Here we compare 10 point defects in crystals that contain oxygen. For each, the table gives the distance to the site's neighbours and maximum gap near the Fermi level. These were calculated with PBEsol, using the unnamed code.

```
crystal    crystal structure                      defect  mean distance to neighbours (Å)  max. gap near the Fermi level (eV)
ZrO2                I4_1/amd                        5% F                             2.24                                3.94
SrZrO3                  Pnma  Ta-doped, cell of 40 atoms                             2.01                                3.57
Ta2O5                   Cmmm                       2% Se                             2.56                                1.37
SrSiO3      cubic perovskite   Y-doped, cell of 40 atoms                             2.53                                2.89
AlGa2InO6                 R3  Cd-doped, cell of 40 atoms                             2.19                                2.04
YNbO4                   P2/c                     6.25% N                             1.97                                2.17
LaCuO2                  R-3m  Se-doped, cell of 32 atoms                             2.08                                2.14
BSbO4               I4_1/amd                    12.5% Mo                             2.06                                1.78
ZnO                 wurtzite                     4.17% N                             1.92                                0.57
MgZnGe2O6                 R3  Ag-doped, cell of 40 atoms                             2.14                                1.78
```

There is no clear tendency linking the maximum gap near the Fermi level to the distance to the site's neighbours here.